Results for crystals of the NiAs type: longitudinal speed of sound, lattice parameter a and Debye temperature

The longitudinal speed of sound, lattice parameter a and Debye temperature of 9 crystals of the NiAs type were computed in VASP 6.6.1 at the r2SCAN level and are listed here.

```json
[
  {"crystal": "VN", "longitudinal speed of sound (km/s)": 10.073, "a (Å)": 2.7577, "elastic Debye temperature (K)": 954},
  {"crystal": "WN", "longitudinal speed of sound (km/s)": 6.793, "a (Å)": 2.8316, "elastic Debye temperature (K)": 600},
  {"crystal": "PaN", "longitudinal speed of sound (km/s)": 4.591, "a (Å)": 3.4210, "elastic Debye temperature (K)": 288},
  {"crystal": "MgS", "longitudinal speed of sound (km/s)": 7.418, "a (Å)": 3.6388, "elastic Debye temperature (K)": 547},
  {"crystal": "IrPb", "longitudinal speed of sound (km/s)": 3.700, "a (Å)": 4.1471, "elastic Debye temperature (K)": 220},
  {"crystal": "PtSb", "longitudinal speed of sound (km/s)": 3.824, "a (Å)": 4.1753, "elastic Debye temperature (K)": 200},
  {"crystal": "PdTe", "longitudinal speed of sound (km/s)": 3.826, "a (Å)": 4.1842, "elastic Debye temperature (K)": 177},
  {"crystal": "YSb", "longitudinal speed of sound (km/s)": 4.516, "a (Å)": 4.3605, "elastic Debye temperature (K)": 279},
  {"crystal": "SnTe", "longitudinal speed of sound (km/s)": 3.306, "a (Å)": 4.3989, "elastic Debye temperature (K)": 189}
]
```

Crystals with a larger lattice parameter a mostly have a lower Debye temperature. The tendency fails for YSb and PtSb. Although YSb has the larger lattice parameter a, 4.3605 Å against 4.1753 Å, its Debye temperature of 279 K is higher than the 200 K of PtSb. The lattice parameter a ranges from 2.7577 Å for VN to 4.3989 Å for SnTe.